## Table of Debye temperature and density for crystals with the fcc structure

Listed here are 7 crystals with the fcc structure with their Debye temperature and density. These are calculated values, obtained with LDA in CP2K, not measurements.

```
crystal  elastic Debye temperature (K)  density (g/cm³)
Ag                                 249           10.992
Ni                                 527            9.676
Co                                 541            9.605
Cu                                 382            9.495
Mn                                 620            9.050
Ti                                 329            4.933
Al                                 474            2.869
```

The Debye temperature does not follow the density in any clear way across the crystals listed.